## Table of volume per atom and maximum zone-centre phonon frequency without LO shift: crystals of space group Pmm2

Unnamed-code calculations with PBEsol gave the volume per atom and maximum zone-centre phonon frequency without LO shift of the 12 crystals of space group Pmm2 set out in the table. The mean atomic mass given in the table is simply taken from the formula of each crystal. Whether every crystal here can actually be made is not something these calculations tell us. Some are known only on paper.

```
crystal,mean atomic mass (u),volume per atom (Å³),"max. phonon at Γ, no LO shift (cm⁻¹)"
Cd3HgTe3S,119,31.70,260
Nb2CuIr,110,15.13,231
ZrTiGePbO6,51,13.40,782
Ga4SbAs2N,71,20.45,541
Al5GaSb6,78,29.07,331
Ca2LaTaO6,50,16.90,811
VW2MoC4,70,9.96,759
TaWMo2P4,85,14.49,454
WMoSiN,80,12.59,536
ZrHf2SnO8,58,11.15,670
GaSbAsN,70,19.09,437
Ca2TaBiO6,57,16.30,801
```

On the whole, crystals with a higher maximum zone-centre phonon frequency without LO shift have a lower mean atomic mass. The tendency is not without exceptions. TaWMo2P4 goes against this: its maximum zone-centre phonon frequency without LO shift is higher than that of Al5GaSb6 (454 cm⁻¹ against 331 cm⁻¹), yet its mean atomic mass is higher (85 u against 78 u). WMoSiN and GaSbAsN are a further exception: WMoSiN has the higher maximum zone-centre phonon frequency without LO shift (536 cm⁻¹ against 437 cm⁻¹), yet its mean atomic mass is higher, at 80 u against 70 u. Of the crystals listed, 4 contain oxygen. Their mean maximum zone-centre phonon frequency without LO shift is 766 cm⁻¹, whilst the others come to 444 cm⁻¹.